## Point defects in crystals that contain niobium: calculated maximum shift of a host atom and defect formation energy

The values in the table below are the maximum shift of a host atom and defect formation energy of 15 point defects in crystals that contain niobium, calculated with SevenNet-l3i5 using SevenNet.

| crystal | crystal structure | defect | max. shift of a host atom (Å) | defect formation energy (eV) |
|---|---|---|---|---|
| Nb4VS8 | P6_3/mmc | S interstitial, cell of 27 atoms | 0.42 | 2.28 |
| NbGe3 | Pm-3n | Ge-on-Nb antisite, cell of 32 atoms | 0.17 | 1.46 |
| NaLiTaNbO6 | C2 | O vacancy (site 3 of 3), cell of 29 atoms | 0.28 | 5.55 |
| HfNbS4 | – | Hf vacancy, sheet, cell of 35 atoms | 0.18 | 5.39 |
| Y2TaNbO8 | C2 | O vacancy (site 2 of 4), cell of 23 atoms | 0.16 | 6.33 |
| TaNbC | P3m1 | O interstitial, cell of 28 atoms | 0.06 | -2.59 |
| LaNbO4 | I4_1/a | La vacancy, cell of 23 atoms | 0.63 | 13.98 |
| TaNb3P4 | C2 | Nb-on-Ta antisite, cell of 32 atoms | 0.02 | -0.12 |
| NbN | WC type | Nb vacancy, −0.5% biaxial strain in the (0001) plane, cell of 35 atoms | 0.13 | 3.89 |
| TaNb3O8 | Cmmm | O vacancy (site 2 of 3), cell of 23 atoms | 0.53 | 4.82 |
| TiNbSi4 | Amm2 | Ti-on-Nb antisite, cell of 30 atoms | 0.04 | -0.24 |
| NbFeSb | half-Heusler | Nb-on-Sb antisite, cell of 24 atoms | 0.02 | 2.62 |
| Nb2AsP | Imm2 | Nb vacancy (next to 2 As and 4 P), −0.75% biaxial strain in the (001) plane, cell of 35 atoms | 0.11 | 2.44 |
| NbWSi4 | C2/m | Si vacancy (next to 2 Nb, 5 Si and 3 W), cell of 35 atoms | 0.15 | 1.70 |
| BaSrNb2O6 | P4/mmm | Sr interstitial, cell of 31 atoms | 0.67 | 6.46 |

The defect formation energy follows the maximum shift of a host atom fairly well, in the sense that crystals whose maximum shift of a host atom is larger mostly have a higher defect formation energy too. Not every pair fits, though. The S interstitial in Nb4VS8 has a maximum shift of a host atom of 0.42 Å and the O vacancy in Y2TaNbO8 one of 0.16 Å, so the S interstitial in Nb4VS8 is the one with the larger maximum shift of a host atom, and still its defect formation energy of 2.28 eV is lower than the 6.33 eV of the O vacancy in Y2TaNbO8. Averaged over the 5 crystals that contain oxygen, the maximum shift of a host atom is 0.45 Å, compared with 0.13 Å for the rest.